The values below were calculated, not measured. They cover maximum atomic spin moment, outward shift of the neighbours and defect formation energy for 13 point defects in crystals that contain iron and were obtained with PBE in VASP.

```json
[
  {"crystal": "NbFeO4", "crystal structure": "Cmmm", "defect": "Fe-on-Nb antisite, cell of 36 atoms", "max. spin moment of an atom (μB)": 3.91, "mean outward shift of neighbours (Å)": 0.05, "defect formation energy (eV)": 5.678},
  {"crystal": "FeAs2", "crystal structure": "Pnnm", "defect": "Fe-on-As antisite, cell of 24 atoms", "max. spin moment of an atom (μB)": 2.67, "mean outward shift of neighbours (Å)": 0.01, "defect formation energy (eV)": 3.274},
  {"crystal": "FeSi", "crystal structure": "P2_13", "defect": "Si vacancy, cell of 31 atoms", "max. spin moment of an atom (μB)": 1.10, "mean outward shift of neighbours (Å)": -0.04, "defect formation energy (eV)": 2.902},
  {"crystal": "CsFeSe2", "crystal structure": "Immm", "defect": "Cs vacancy, cell of 31 atoms", "max. spin moment of an atom (μB)": 2.38, "mean outward shift of neighbours (Å)": -0.04, "defect formation energy (eV)": 2.284},
  {"crystal": "FeP2", "crystal structure": "Pnnm", "defect": "P-on-Fe antisite, cell of 24 atoms", "max. spin moment of an atom (μB)": 0.47, "mean outward shift of neighbours (Å)": 0.11, "defect formation energy (eV)": 2.259},
  {"crystal": "BaHfFe2Si2", "crystal structure": "P4mm", "defect": "Hf vacancy, cell of 23 atoms", "max. spin moment of an atom (μB)": 0.01, "mean outward shift of neighbours (Å)": -0.02, "defect formation energy (eV)": 2.190},
  {"crystal": "FeCoNi", "crystal structure": "I4mm", "defect": "Ni vacancy, cell of 26 atoms", "max. spin moment of an atom (μB)": 2.69, "mean outward shift of neighbours (Å)": -0.03, "defect formation energy (eV)": 1.896},
  {"crystal": "Sr2FeH6", "crystal structure": "Fm-3m", "defect": "H vacancy, cell of 35 atoms", "max. spin moment of an atom (μB)": 0.50, "mean outward shift of neighbours (Å)": 0.04, "defect formation energy (eV)": 1.491},
  {"crystal": "LiFeP", "crystal structure": "P4/nmm", "defect": "Fe-on-Li antisite, cell of 24 atoms", "max. spin moment of an atom (μB)": 2.83, "mean outward shift of neighbours (Å)": -0.02, "defect formation energy (eV)": 1.440},
  {"crystal": "ZrNbFe4", "crystal structure": "F-43m", "defect": "Nb-on-Fe antisite, cell of 24 atoms", "max. spin moment of an atom (μB)": 1.68, "mean outward shift of neighbours (Å)": 0.06, "defect formation energy (eV)": 0.842},
  {"crystal": "MnAlFe2", "crystal structure": "Heusler", "defect": "Fe-on-Mn antisite, cell of 32 atoms", "max. spin moment of an atom (μB)": 2.36, "mean outward shift of neighbours (Å)": 0.00, "defect formation energy (eV)": 0.316},
  {"crystal": "TiFeO3", "crystal structure": "R3c", "defect": "Fe vacancy, cell of 39 atoms", "max. spin moment of an atom (μB)": 3.64, "mean outward shift of neighbours (Å)": 0.13, "defect formation energy (eV)": -0.297},
  {"crystal": "AlFe2BiO6", "crystal structure": "R3", "defect": "Al-on-Fe antisite (site 1 of 2), cell of 40 atoms", "max. spin moment of an atom (μB)": 3.78, "mean outward shift of neighbours (Å)": -0.09, "defect formation energy (eV)": -4.134}
]
```

No clear relation between maximum atomic spin moment and outward shift of the neighbours was found in this table. The largest outward shift of the neighbours was found for the Fe vacancy in TiFeO3, at 0.13 Å. The smallest outward shift of the neighbours was that of the Al-on-Fe antisite in AlFe2BiO6, at -0.09 Å.